Here we summarize LDA calculations in GPAW 26.7.0 of the interlayer binding energy, mean nearest-neighbour distance and minimum direct gap for 8 sheets that contain sulfur.

| crystal | form | binding energy of the two layers (J/m²) | mean nearest-neighbour distance (Å) | minimum direct gap (eV) |
|---|---|---|---|---|
| WTeS | parallel, S over W | 0.23 | 2.495 | 0.69 |
| WSeS | parallel, S over a hollow | 0.19 | 2.427 | 1.20 |
| In2SeS | parallel, S over a hollow | 0.16 | 2.554 | 1.24 |
| WS2 | parallel, S over S | 0.08 | 2.384 | 1.98 |
| Ga2SeS | parallel, S over Ga | 0.14 | 2.384 | 1.80 |
| HfSeS | parallel, Se over Hf | 0.15 | 2.551 | 1.35 |
| SnS2 | parallel, S over a deeper S | 0.18 | 2.552 | 1.64 |
| ZrS2 | turned 180°, S over a deeper S | 0.18 | 2.528 | 1.49 |

- In general, crystals with a higher interlayer binding energy have a smaller minimum direct gap, although the relation is only approximate.
- Compare SnS2 and HfSeS. The interlayer binding energy is higher for SnS2 (0.18 J/m² against 0.15 J/m²), but the minimum direct gap of SnS2 is larger (1.64 eV against 1.35 eV), contrary to the trend.
- The minimum direct gap is largest for WS2, with 1.98 eV, and smallest for WTeS, with 0.69 eV.